Computed band gap and surface energy of films with (001) faces that contain oxygen

This memo covers 8 films with (001) faces that contain oxygen. For each one the table gives band gap and surface energy, as calculated with PBEsol in FLEUR MaX-R8.1.

| crystal | crystal structure | film | band gap (eV) | surface energy (J/m²) |
|---|---|---|---|---|
| MgO(001) | rock salt | 6.3 Å | 3.586 | 1.0 |
| ZrO2(001) | rutile | 8.1 Å | 3.027 | 1.9 |
| SiO2(001) | rutile | 6.7 Å | 2.295 | 3.0 |
| LiGaO2(001) | I4_1/amd | 10.7 Å | 1.563 | 1.2 |
| ZnO(001) | rock salt | 4.3 Å | 0.841 | 0.8 |
| Ba2RuO4(001) | I4/mmm | 20.0 Å | 0.000 | 0.4 |
| CoO(001) | rock salt | 12.5 Å | 0.000 | 0.6 |
| MnO(001) | rock salt | 10.8 Å | 0.000 | 0.7 |

SiO2(001) comes out on top for surface energy with 3.0 J/m², while Ba2RuO4(001) sits at the bottom with 0.4 J/m². Sorting by band gap mostly sorts by surface energy as well: crystals with a larger band gap generally show a higher surface energy. Compare MgO(001) with SiO2(001): MgO(001) has the larger band gap, 3.586 eV against 2.295 eV, and still its surface energy is lower, 1.0 J/m² against 3.0 J/m².